### Properties of point defects in crystals that contain nitrogen: distance to the site's neighbours, change in volume per atom and density of states near the Fermi level

This table gives calculated distance to the site's neighbours, change in volume per atom and density of states near the Fermi level for 11 point defects in crystals that contain nitrogen. The calculations used HSE06 and were run in the unnamed plane-wave code.

\begin{tabular}{lrrrrr}
\hline
crystal & crystal structure & defect & mean distance to neighbours (Å) & change in volume (\%) & DOS within 0.4 eV of the Fermi level (states/eV per atom) \\
\hline
Zr3InN2 & P6\_3/mmc & C-doped, cell of 36 atoms & 2.280 & 0.638 & 0.4 \\
HfNb3Mo2N6 & P3m1 & 4.17\% O & 2.292 & 0.483 & 0.3 \\
TiN & rock salt & La-doped, cell of 54 atoms & 2.329 & 3.552 & 0.3 \\
WN & WC type & Cd-doped, cell of 36 atoms & 2.334 & 2.113 & 0.3 \\
MoN & P6\_3/mmc & 6.25\% Na & 2.241 & 0.254 & 0.3 \\
HfN & rock salt & Ru-doped, cell of 32 atoms & 2.242 & -0.779 & 0.3 \\
TaMoN & P4/nmm & 12.5\% As & 2.424 & 5.358 & 0.2 \\
Hf4InN3 & P6\_3/mmc & C-doped, cell of 48 atoms & 2.237 & 0.328 & 0.2 \\
Sc3GeN2 & P6\_3/mmc & C-doped, cell of 36 atoms & 2.252 & 1.096 & 0.2 \\
NbN & WC type & Cr-doped, cell of 36 atoms & 2.178 & -1.354 & 0.1 \\
B7P2N5 & R3m & 12.5\% Si & 1.889 & -0.015 & 0.0 \\
\hline
\end{tabular}

- Values of the distance to the site's neighbours extend from 2.424 Å in the case of TaMoN with 12.5% As to 1.889 Å in the case of B7P2N5 with 12.5% Si.
- Across the table, the distance to the site's neighbours is usually larger where the change in volume per atom is larger.
- Against this tendency, the distance to the site's neighbours of C-doped Hf4InN3 is smaller than that of Ru-doped HfN, 2.237 Å as opposed to 2.242 Å, even though C-doped Hf4InN3 has the larger change in volume per atom of the two (0.328 % as opposed to -0.779 %).